Computed formation energy and volume per atom of crystals that contain molybdenum

Here we turn to 11 crystals that contain molybdenum. Their formation energy and volume per atom, as listed in the table, come from calculations with rev-vdW-DF2 performed in VASP.

| crystal | formation energy (eV/atom) | volume per atom (Å³) |
|---|---|---|
| MoSnTe4 (P3m1) | 0.01 | 28.4 |
| VMoTe4 (Pmma) | -0.26 | 24.8 |
| MoSnTe2S2 (P-6m2) | -0.26 | 23.6 |
| Zr2TiMoSe8 (P2/m) | -1.03 | 22.7 |
| HfPtMoSe6 (R3) | -0.58 | 22.4 |
| Mo5Te4Se6 (P3m1) | -0.30 | 22.3 |
| WMoSe4 (Pm) | -0.62 | 20.6 |
| WMo3Te2S6 (Pm) | -0.79 | 19.9 |
| HfMoS4 (C2/m) | -1.16 | 19.4 |
| WMoO6 (P2_1/m) | -2.15 | 12.7 |
| VWMo2O8 (Pmm2) | -2.14 | 11.3 |

The volume per atom ranges from 11.3 Å³ for VWMo2O8 to 28.4 Å³ for MoSnTe4. A larger volume per atom generally goes along with a higher formation energy in this table.

The tendency is not without exceptions. Thus Zr2TiMoSe8 has a larger volume per atom than Mo5Te4Se6 (22.7 Å³ against 22.3 Å³), yet its formation energy is lower: -1.03 eV/atom compared with -0.30 eV/atom. Taken together, the 4 crystals that contain tungsten reach a mean volume per atom of 16.1 Å³. For the remaining crystals the mean is 23.4 Å³.